The band gaps of 11 crystals of space group Cm are tabulated below. I obtained them from calculations with optB88-vdW, carried out in VASP 6.6.1. The geometries come from an earlier relaxation with r2SCAN. I derived the mean atomic mass from each formula. It is not an output of the calculations.

| crystal | band gap (eV) | mean atomic mass (u) |
|---|---|---|
| Ga4GeSb2Te | 0.0 | 90 |
| Al2SiGeO7 | 3.9 | 24 |
| Sc2AlGaO6 | 2.8 | 28 |
| La2SiGeO7 | 4.3 | 45 |
| Al2GaIn2Sb5 | 0.2 | 96 |
| AlIn3N4 | 0.4 | 53 |
| Sc2AlGaSe6 | 0.3 | 66 |
| Al3InN4 | 2.3 | 31 |
| ScInO3 | 2.5 | 42 |
| Ga2SiGeO7 | 2.9 | 32 |
| In2SiGeO7 | 2.6 | 40 |

In general, a larger band gap goes with a lower mean atomic mass in this set, with some exceptions. I find that La2SiGeO7 and Al3InN4 break the tendency. La2SiGeO7 has the larger band gap (4.3 eV to 2.3 eV), while its mean atomic mass, 45 u, is higher than that of Al3InN4, 31 u. The 6 crystals that contain oxygen have a mean band gap of 3.2 eV. For the others the mean is 0.6 eV.